### Results for crystals that contain europium: net spin moment per atom and formation energy

What follows is a table of 12 crystals that contain europium together with their net spin moment per atom and formation energy, each value calculated with PBE+U in VASP.

| crystal | structure | net moment per atom (μB) | formation energy (eV/atom) |
|---|---|---|---|
| Eu2SnBi3 | P6_3/mmc | 2.40 | -0.40 |
| EuRhP | P2_13 | 2.33 | -1.06 |
| Eu3Pd4As4 | Pmmm | 1.91 | -0.90 |
| EuGaPd2 | Pnma | 1.78 | -0.71 |
| Eu2CdB2O6 | C2/m | 1.27 | -2.82 |
| EuAl2Se4 | Cccm | 1.00 | -1.52 |
| EuSiPbO4 | P2_12_12_1 | 1.00 | -2.85 |
| EuPt6B4 | P-3m1 | 0.63 | -0.42 |
| EuIn6Ag6 | Immm | 0.55 | -0.18 |
| EuCo10Si2 | P4/nmm | 0.45 | -0.15 |
| Eu2CoMoO6 | Immm | 0.00 | -2.48 |
| Eu2Ga10Ni | I4/mmm | 0.00 | -0.40 |

The values for net spin moment per atom and formation energy appear unrelated in this table.